# Computed band gap and electron affinity of films that contain oxygen

Collected below are the band gap and electron affinity of 16 films that contain oxygen, obtained from PBE calculations carried out with CP2K.

```
crystal	crystal structure	film	band gap (eV)	electron affinity (eV)
LaYO3(11-20)	P3m1	9.5 Å	2.82	1.231
Sr2HfO4(010)	Pbam	10.3 Å	2.95	1.360
LaLu2ScO6(11-20)	–	8 Å, Sc at the surface	2.65	2.199
LaAlO3(100)	I4/mcm	10.8 Å	3.62	2.536
Mg3ZnO4(110)	P4/mmm	6.4 Å	2.22	2.561
HfO2(100)	P4_2/mnm	9.7 Å	4.19	3.573
Y2ZrCdO6(001)	P2_1/c	5.8 Å	2.21	3.728
MgSiO3(001)	C2/m	11.1 Å	2.43	3.807
Li2TaNbO6(010)	Amm2	6.6 Å	3.90	4.036
Al2Ge2O7(001)	C2/c	9.1 Å	3.24	4.712
Ti2N2O(010)	Cc	10.3 Å	1.62	4.730
NbVO5(100)	Pmn2_1	3.7 Å	2.34	4.760
ZnO(10-10)	–	14 Å, Zn at the surface	0.88	4.963
Zr3Se2O4(100)	–	7 Å, Se at the surface	0.22	5.191
SnO2(0001)	P3_121	8.5 Å	1.73	5.884
Sr3Ca3Ti6Se4O14(100)	–	8 Å, Se at the surface	0.89	5.921
```

No crystal in the table exceeds HfO2(100) in band gap (4.19 eV), and none falls below Zr3Se2O4(100) (0.22 eV). Broadly speaking, band gap and electron affinity move in opposite directions: the crystals whose band gap is larger mostly show a smaller electron affinity. The tendency is not without exceptions. Thus HfO2(100) has a larger band gap than LaYO3(11-20) (4.19 eV against 2.82 eV), yet its electron affinity is larger: 3.573 eV compared with 1.231 eV.